For 8 crystals that contain sodium, the band gaps were computed with Quantum ESPRESSO using B3LYP. The values are collected in the table below. The crystal structures had been relaxed beforehand with PBEsol. Strictly speaking, the mean atomic mass is not an outcome of the calculations but a consequence of the composition given by the formula.

\begin{tabular}{lrrr}
\hline
crystal & structure & mean atomic mass (u) & band gap (eV) \\
\hline
Na4ZnCdS4 & I222 & 39.80 & 3.48 \\
Na2S & antifluorite & 26.01 & 3.98 \\
NaH & rock salt & 12.00 & 5.52 \\
NaLiH2 & P4/mmm & 7.99 & 5.49 \\
Na2NbVO6 & Fm-3m & 28.58 & 2.12 \\
Na2ZnS2 & Ibam & 35.10 & 3.96 \\
Na2CdS2 & Ibam & 44.50 & 3.09 \\
NaLi3H4 & Pm-3m & 5.98 & 5.27 \\
\hline
\end{tabular}

The table shows a general tendency for the mean atomic mass to decrease with increasing band gap, even if individual crystals depart from it. A comparison of Na4ZnCdS4 with Na2NbVO6 runs the other way. With 3.48 eV against 2.12 eV, the band gap of Na4ZnCdS4 is larger, while its mean atomic mass, 39.80 u against 28.58 u, is higher. No crystal in the table exceeds NaH in band gap (5.52 eV), and none falls below Na2NbVO6 (2.12 eV).